# Maximum atomic spin moment and mean nearest-neighbour distance of single layers: calculated values

This table gives calculated values of the maximum atomic spin moment and mean nearest-neighbour distance for 11 single layers. The calculations used PBE+D3(BJ) and were carried out in VASP.

```
crystal	max. spin moment of an atom (μB)	mean nearest-neighbour distance (Å)
Fe3Se2S	2.525	2.25
V2WMoO10	0.895	1.73
CoO2	0.765	1.87
VBrClO	1.056	2.13
V2BrClO2	1.906	2.11
ZrVTe2Se2	1.400	2.63
LaCeTe6	0.542	3.17
MnPbI2Cl2	4.433	2.75
TiIrBr6	0.840	2.52
ScVTe10	1.076	2.83
TiBr3	0.844	2.54
```

No evident connection between the maximum atomic spin moment and the mean nearest-neighbour distance can be discerned in these data. The largest mean nearest-neighbour distance in the table belongs to LaCeTe6, with 3.17 Å. The smallest mean nearest-neighbour distance is that of V2WMoO10, with 1.73 Å. With maximum atomic spin moments of 1.056 μB and 1.076 μB, VBrClO and ScVTe10 are nearly alike in this respect. Their mean nearest-neighbour distances, however, are 2.13 Å and 2.83 Å respectively.